The Poisson's ratio, volume per atom and longitudinal speed of sound in the following table were computed in the unnamed plane-wave code with PBE, for 10 crystals of two elements.

| crystal | structure | Poisson's ratio | volume per atom (Å³) | longitudinal speed of sound (km/s) |
|---|---|---|---|---|
| HfSe2 | I-42d | 0.1937 | 35.706 | 1.65 |
| WGe2 | I4/mmm | 0.1938 | 15.439 | 5.44 |
| PbTe | rock salt | 0.2421 | 35.441 | 3.00 |
| GeO2 | P4_2/mnm | 0.2478 | 9.749 | 7.85 |
| LaIn3 | Cu3Au type | 0.2638 | 27.586 | 3.46 |
| ScS | rock salt | 0.2694 | 17.747 | 6.93 |
| SnAs | rock salt | 0.2745 | 24.434 | 4.07 |
| SnO2 | P3_121 | 0.3115 | 18.457 | 2.33 |
| TaMo | Cmmm | 0.3448 | 16.892 | 4.92 |
| Y2O3 | P-3m1 | 0.3618 | 13.763 | 6.00 |

- The volume per atom ranges from 9.749 Å³ for GeO2 to 35.706 Å³ for HfSe2.
- The longitudinal speed of sound and the volume per atom mostly move in opposite directions here: when the longitudinal speed of sound is higher, the volume per atom tends to be smaller.
- LaIn3 and SnO2 go against this. The longitudinal speed of sound of LaIn3 is higher (3.46 km/s against 2.33 km/s), but its volume per atom is larger than that of SnO2 (27.586 Å³ against 18.457 Å³).
- If you separate the 3 crystals that contain oxygen from the others, the mean volume per atom comes to 13.990 Å³ for them and 24.749 Å³ for the rest.